Calculated band gaps for crystals that contain indium

Listed here are 8 crystals that contain indium with their band gaps. These are calculated values, obtained with SCAN in VASP 6.6.1, not measurements. Before these calculations, the structures had been relaxed with another method, r2SCAN. The mean atomic mass needs no calculation of this kind, since it is fixed by the formula of each crystal.

<table>
<tr><th>crystal</th><th>structure</th><th>band gap (eV)</th><th>mean atomic mass (u)</th></tr>
<tr><td>Sc2InN3</td><td>P-3m1</td><td>1.4</td><td>41</td></tr>
<tr><td>In4Au</td><td>Ccce</td><td>0.0</td><td>131</td></tr>
<tr><td>GaIn2Te3</td><td>C2/m</td><td>0.0</td><td>114</td></tr>
<tr><td>Sc3GaIn2As2N8</td><td>Pm</td><td>0.4</td><td>44</td></tr>
<tr><td>In5Ag4Au3</td><td>Cm</td><td>0.0</td><td>133</td></tr>
<tr><td>Al2GaInSbAs3</td><td>P1</td><td>0.6</td><td>73</td></tr>
<tr><td>GaInTeSe</td><td>Ima2</td><td>0.7</td><td>98</td></tr>
<tr><td>In6As5P</td><td>P3m1</td><td>0.0</td><td>91</td></tr>
</table>

As a rule, crystals with a larger band gap have a lower mean atomic mass, though the tendency is not strict. One exception is GaInTeSe. Its band gap is larger than that of Sc3GaIn2As2N8 (0.7 eV against 0.4 eV), yet its mean atomic mass is higher (98 u against 44 u).